Films that contain lithium and their band gap and surface energy

The table below lists band gap and surface energy for 14 films that contain lithium, all calculated with PBE in VASP.

```
crystal           crystal structure    film  band gap (eV)  surface energy (J/m²)
LiAgF2(110)                   I-42d   5.5 Å           2.36                   0.27
Li2AuP(0001)               P6_3/mmc  11.7 Å           0.00                   0.39
LiZrTa(10-10)              P6_3/mmc  12.4 Å           0.00                   1.30
LiAuO(100)                   I4/mmm   4.6 Å           0.00                   1.48
Li3GaIn(11-20)                  R3m  11.5 Å           0.00                   0.67
LiCdAg2(110)                Heusler   9.4 Å           0.00                   0.66
LiCuPd2(110)                Heusler   8.5 Å           0.00                   1.17
CsLiBr2(100)                 P4/nmm  15.7 Å           4.21                   0.14
LiSn(110)                      P2/m   8.1 Å           0.00                   0.43
Li2ZnCdP2(11-20)                R3m   8.4 Å           1.10                   0.53
LiPS3(110)                     C2/m  11.3 Å           2.08                   0.04
LiCuH2(110)                   I-42d   7.5 Å           1.62                   0.56
LiPb(110)                 CsCl type  22.7 Å           0.00                   0.47
LiGaAsI(11-20)                  R3m  12.4 Å           1.09                   0.32
```

A larger band gap goes, on the whole, with a lower surface energy. Compared with Li2AuP(0001), LiCuH2(110) has a larger band gap, 1.62 eV against 0.00 eV. Even so, its surface energy of 0.56 J/m² is higher than that of Li2AuP(0001), 0.39 J/m². In this set the surface energy is highest for LiAuO(100) (1.48 J/m²) and lowest for LiPS3(110) (0.04 J/m²).